The following table gives the mean nearest-neighbour distance and density of 8 crystals that contain chlorine, as calculated with PBE+D3 in SIESTA 5.4.2.

```
crystal          structure  mean nearest-neighbour distance (Å)  density (g/cm³)
Rb4Cl3F              Pm-3m                                3.255            2.811
Rb2ClF              P4/mmm                                3.146            3.000
CsCdCl3   cubic perovskite                                2.871            3.916
Ca2AsCl               P3m1                                2.824            2.657
Na6CdCl8             Fm-3m                                2.751            2.479
Mg2AsCl               R-3m                                2.718            3.046
AlCl3                 C2/m                                2.353            2.407
CdBiClO2            P2_1/m                                2.292            6.556
```

The largest mean nearest-neighbour distance in the table was found for Rb4Cl3F (3.255 Å), the smallest for CdBiClO2 (2.292 Å). Ordering the crystals by mean nearest-neighbour distance did not bring their density into any evident pattern.